With r2SCAN+D3(BJ)-ATM in the unnamed plane-wave code, the minimum optical phonon frequency and maximum zone-centre phonon frequency without LO shift were calculated for 8 crystals that contain tin. The results are listed in the table. Unlike the other columns, the mean atomic mass is taken from the formula. No calculation is needed for it.

| crystal | min. optical phonon at Γ (cm⁻¹) | max. phonon at Γ, no LO shift (cm⁻¹) | mean atomic mass (u) |
|---|---|---|---|
| ZnSnO3 (R3c) | 111.93 | 706.33 | 46.4 |
| Ge3Sn3N8 (Imm2) | 112.71 | 847.62 | 49.0 |
| SnO2 (P4_2/mnm) | 114.11 | 769.59 | 50.2 |
| SnO2 (I-42d) | 119.52 | 826.40 | 50.2 |
| Al2Sn (antifluorite) | 163.54 | 188.35 | 57.6 |
| HfSnO4 (F-43m) | -29.24 | 978.31 | 60.2 |
| SnS2 (CdI2 type) | 208.62 | 344.97 | 60.9 |
| SnO (P4/nmm) | 115.84 | 477.31 | 67.4 |

A tendency is seen between maximum zone-centre phonon frequency without LO shift and minimum optical phonon frequency. Where the maximum zone-centre phonon frequency without LO shift is higher, the minimum optical phonon frequency is mostly lower. One exception is SnO2 (I-42d) compared with ZnSnO3: SnO2 (I-42d) has the higher maximum zone-centre phonon frequency without LO shift of the two (826.40 cm⁻¹ against 706.33 cm⁻¹), yet its minimum optical phonon frequency is higher (119.52 cm⁻¹ against 111.93 cm⁻¹). A mean minimum optical phonon frequency of 86.43 cm⁻¹ is obtained for the 5 crystals that contain oxygen. The remaining crystals give 161.62 cm⁻¹. In the table, imaginary phonon frequencies are given as negative numbers. A negative entry indicates that the structure is not stable in this form.